## Comparison of chlorine-doped crystals by maximum gap near the Fermi level and distance to the site's neighbours

For 10 chlorine-doped crystals, the maximum gap near the Fermi level and distance to the site's neighbours given below were calculated with PBE in the unnamed plane-wave code.

| crystal | crystal structure | defect | max. gap near the Fermi level (eV) | mean distance to neighbours (Å) |
|---|---|---|---|---|
| MgZnSe2 | P3m1 | Cl-doped, cell of 36 atoms | 1.50 | 2.771 |
| Ta2O5 | Cmmm | Cl-doped, +1.5% biaxial strain in the (001) plane, cell of 28 atoms | 2.37 | 2.473 |
| MgZnW2O8 | P2 | Cl-doped, cell of 24 atoms | 2.54 | 2.382 |
| Ge4Te3S | Cm | Cl-doped, cell of 32 atoms | 0.39 | 2.874 |
| K2PdBr4 | P4/mmm | Cl-doped, cell of 28 atoms | 1.63 | 2.345 |
| RbCa2AsSe | I-4m2 | Cl-doped, cell of 25 atoms | 0.22 | 2.738 |
| Mg2ZnO3 | P-3m1 | Cl-doped, cell of 24 atoms | 2.24 | 2.414 |
| Ba2SrZr2SnO9 | Cmmm | Cl-doped, cell of 30 atoms | 2.34 | 2.638 |
| WSeS | – | Cl-doped, sheet, cell of 36 atoms | 1.55 | 2.524 |
| Al2P3H3O9 | P6_3/m | Cl-doped, cell of 34 atoms | 2.52 | 2.333 |

At the top of the distance to the site's neighbours scale stands Cl-doped Ge4Te3S with 2.874 Å, at the bottom Cl-doped Al2P3H3O9 with 2.333 Å. The maximum gap near the Fermi level broadly decreases as the distance to the site's neighbours increases across the table. Compared with Cl-doped K2PdBr4, Cl-doped Ta2O5 has a larger distance to the site's neighbours (2.473 Å against 2.345 Å) but a larger maximum gap near the Fermi level (2.37 eV against 1.63 eV), contrary to the trend.